**Point defects in crystals that contain manganese: density of states near the Fermi level and maximum atomic spin moment**

The calculations cover 7 point defects in crystals that contain manganese. They were run with r2SCAN in VASP 6.6.1. The table collects the resulting density of states near the Fermi level and maximum atomic spin moment. The geometries come from an earlier relaxation with PBEsol.

```
crystal,crystal structure,defect,DOS within 0.4 eV of the Fermi level (states/eV per atom),max. spin moment of an atom (μB)
Sc2MnPt9,P4/mmm,"O interstitial, cell of 25 atoms",0.615,4.055
LiMnAs,P4/nmm,"As vacancy, cell of 23 atoms",0.561,3.688
MnZn,CsCl type,"Mn vacancy, cell of 31 atoms",0.560,3.561
Mn5Si3,P6_3/mcm,"Cu-doped, cell of 32 atoms",0.553,3.041
ScMnAsO,P4/nmm,"Cd-doped, cell of 32 atoms",0.443,2.448
MnAu,CsCl type,"Mn vacancy, cell of 31 atoms",0.430,4.194
MnNiSb,half-Heusler,25% Cu,0.214,4.003
```

The largest maximum atomic spin moment in the table is that of the Mn vacancy in MnAu. The smallest is that of Cd-doped ScMnAsO. The density of states near the Fermi level does not follow the maximum atomic spin moment in any clear way. Neither rises nor falls with the other. For the O interstitial in Sc2MnPt9 and MnNiSb with 25% Cu, the maximum atomic spin moment nearly matches, at 4.055 μB and 4.003 μB. The density of states near the Fermi level clearly does not, at 0.615 states/eV per atom and 0.214 states/eV per atom.